In the following table, 12 crystals with the Heusler structure that contain tin are compared by their formation energy, lattice parameter a, density of states near the Fermi level and Fermi velocity. These values come from calculations with PBEsol in the unnamed code.

```
crystal,formation energy (eV/atom),a (Å),DOS within 0.2 eV of the Fermi level (states/eV per atom),mean Fermi velocity (×10⁵ m/s)
CoRu2Sn,0.16,6.1135,1.589,2.06
TaRu2Sn,-0.26,6.3171,1.142,2.14
Ni2ReSn,0.27,6.0174,1.117,2.21
Ac2ZnSn,-0.44,7.8983,0.874,3.77
MnNi2Sn,-0.16,5.9607,0.660,4.40
NiPd2Sn,-0.35,6.1847,0.571,6.02
Ni2CuSn,-0.17,5.8961,0.541,6.20
Ni2AgSn,-0.09,6.0882,0.553,6.37
NiCu2Sn,0.01,5.9760,0.420,7.62
LiPd2Sn,-0.67,6.2528,0.396,8.71
AgPd2Sn,-0.41,6.3917,0.381,9.42
LiAg2Sn,-0.25,6.5513,0.231,11.96
```

As a rough trend, the Fermi velocity is lower for crystals whose density of states near the Fermi level is higher. An exception is Ni2AgSn: its density of states near the Fermi level is higher than that of Ni2CuSn (0.553 states/eV per atom against 0.541 states/eV per atom), yet its Fermi velocity is higher (6.37 ×10⁵ m/s against 6.20 ×10⁵ m/s). Of the crystals in the table, CoRu2Sn has the highest density of states near the Fermi level, at 1.589 states/eV per atom, and LiAg2Sn has the lowest density of states near the Fermi level, at 0.231 states/eV per atom. If the table is split, the 3 crystals that contain silver give a mean density of states near the Fermi level of 0.388 states/eV per atom, and the remaining crystals give 0.812 states/eV per atom.